Using SIESTA at the WC level, we obtained the band gap, density and volume per atom of 16 crystals of space group I-42d, as listed below. The mean atomic mass is not a calculated quantity but follows directly from the chemical formula. With WC, calculated band gaps usually fall below the measured values.

\begin{tabular}{lrrrr}
\hline
crystal & band gap (eV) & density (g/cm³) & volume per atom (Å³) & mean atomic mass (u) \\
\hline
CdCN2 & 2.66 & 3.8 & 16.8 & 38 \\
CaGeN2 & 2.63 & 4.5 & 13.1 & 35 \\
MgGeN2 & 2.46 & 4.3 & 12.1 & 31 \\
GeSe2 & 1.26 & 4.6 & 27.7 & 77 \\
ZnSiP2 & 1.20 & 3.4 & 19.1 & 39 \\
AlAgTe2 & 1.20 & 5.4 & 30.1 & 98 \\
GaCuS2 & 0.99 & 4.4 & 18.6 & 49 \\
AlInAs2 & 0.81 & 4.7 & 25.6 & 73 \\
CdSiAs2 & 0.55 & 5.0 & 24.2 & 73 \\
MgGeAs2 & 0.52 & 4.1 & 25.3 & 62 \\
GaAgTe2 & 0.24 & 5.9 & 30.2 & 108 \\
GaCuSe2 & 0.15 & 5.5 & 22.2 & 73 \\
InCuSe2 & 0.00 & 5.6 & 24.9 & 84 \\
ZnSnAs2 & 0.00 & 5.5 & 25.4 & 83 \\
La4Sn2Pb & 0.00 & 7.2 & 33.0 & 143 \\
CdSnSb2 & 0.00 & 5.7 & 34.9 & 119 \\
\hline
\end{tabular}

Across the table, volume per atom and mean atomic mass broadly rise together. One departure from this trend involves AlInAs2 and InCuSe2: although the volume per atom of AlInAs2 is larger (25.6 Å³ versus 24.9 Å³), its mean atomic mass, 73 u, is lower than that of InCuSe2, 84 u. The volume per atom ranges from 12.1 Å³ for MgGeN2 to 34.9 Å³ for CdSnSb2. A mean volume per atom of 14.0 Å³ is found for the 3 crystals that contain nitrogen, and one of 26.2 Å³ for all others.